Computed values of density of states near the Fermi level and volume per atom for crystals of space group P3m1

The density of states near the Fermi level and volume per atom of 9 crystals of space group P3m1 were calculated with r2SCAN by means of VASP. The values are reported in the table below.

```json
[
  {"crystal": "Ta2V3CN4", "DOS within 0.2 eV of the Fermi level (states/eV per atom)": 0.3, "volume per atom (Å³)": 9.7},
  {"crystal": "ZrHfSiN3", "DOS within 0.2 eV of the Fermi level (states/eV per atom)": 0.3, "volume per atom (Å³)": 10.5},
  {"crystal": "TaVC", "DOS within 0.2 eV of the Fermi level (states/eV per atom)": 0.3, "volume per atom (Å³)": 12.4},
  {"crystal": "AlWC2", "DOS within 0.2 eV of the Fermi level (states/eV per atom)": 0.4, "volume per atom (Å³)": 12.6},
  {"crystal": "NbW", "DOS within 0.2 eV of the Fermi level (states/eV per atom)": 0.8, "volume per atom (Å³)": 17.4},
  {"crystal": "SiGe5Sn2", "DOS within 0.2 eV of the Fermi level (states/eV per atom)": 0.1, "volume per atom (Å³)": 25.3},
  {"crystal": "GaIn2BiP2", "DOS within 0.2 eV of the Fermi level (states/eV per atom)": 0.0, "volume per atom (Å³)": 27.6},
  {"crystal": "SiGe3Pb2", "DOS within 0.2 eV of the Fermi level (states/eV per atom)": 0.1, "volume per atom (Å³)": 28.3},
  {"crystal": "SiSn3", "DOS within 0.2 eV of the Fermi level (states/eV per atom)": 0.0, "volume per atom (Å³)": 31.2}
]
```

- Of all entries, the volume per atom of SiSn3 is the largest, with 31.2 Å³. The volume per atom of Ta2V3CN4 is the smallest, with 9.7 Å³.
- As a rule, though not without exceptions, the crystals with the higher densities of states near the Fermi level are those with the smaller volumes per atom.
- The tendency does not hold for NbW and Ta2V3CN4. Here NbW has the higher density of states near the Fermi level (0.8 states/eV per atom, against 0.3 states/eV per atom for Ta2V3CN4), but its volume per atom, 17.4 Å³, is larger than the 9.7 Å³ found for Ta2V3CN4.
- A mean volume per atom of 11.6 Å³ is obtained for the 3 crystals that contain carbon, as compared with 23.4 Å³ for the others.

The calculations do not establish that every one of these crystals can be made, and a number of them exist only on paper.